The table below lists the minimum optical phonon frequency, maximum zone-centre phonon frequency without LO shift and volume per atom of 8 crystals that contain boron, calculated with MACE-MPA-0 in MACE 0.3.16. The column for mean atomic mass is computed from the formula of each crystal and is independent of the method used.

| crystal | structure | min. optical phonon at Γ (cm⁻¹) | mean atomic mass (u) | max. phonon at Γ, no LO shift (cm⁻¹) | volume per atom (Å³) |
|---|---|---|---|---|---|
| Sc5B2N7 | C2/m | −221.6 | 25 | 1104.79 | 11.2 |
| In2BN3 | P3m1 | −165.6 | 47 | 1088.78 | 12.5 |
| YGa4BN6 | P3m1 | −82.0 | 39 | 998.36 | 11.8 |
| B3SbP4 | P-4m2 | −58.6 | 35 | 555.74 | 14.9 |
| CeYNi6B4 | P6/mmm | −48.7 | 52 | 591.32 | 11.4 |
| InBAsN | R3m | 80.1 | 54 | 558.61 | 15.4 |
| AlBAs2 | R3m | 88.6 | 47 | 412.10 | 18.9 |
| B3SbAsP | Imm2 | 118.4 | 43 | 529.10 | 14.5 |

Crystals with a higher maximum zone-centre phonon frequency without LO shift tend to have a lower minimum optical phonon frequency, although the relation is not strict. Not every pair follows the trend, however. CeYNi6B4 has a higher maximum zone-centre phonon frequency without LO shift than B3SbP4, with 591.32 cm⁻¹ compared with 555.74 cm⁻¹, but its minimum optical phonon frequency of −48.7 cm⁻¹ is higher than the −58.6 cm⁻¹ of B3SbP4. Dividing the table into the 4 crystals that contain nitrogen and the remainder gives mean maximum zone-centre phonon frequencies without LO shift of 937.63 cm⁻¹ and 522.07 cm⁻¹, respectively.

Negative entries in the phonon frequency table represent imaginary frequencies. Their presence means the structure is not stable in the form considered. These results do not demonstrate that all of the crystals can be made, and some exist only as hypothetical structures.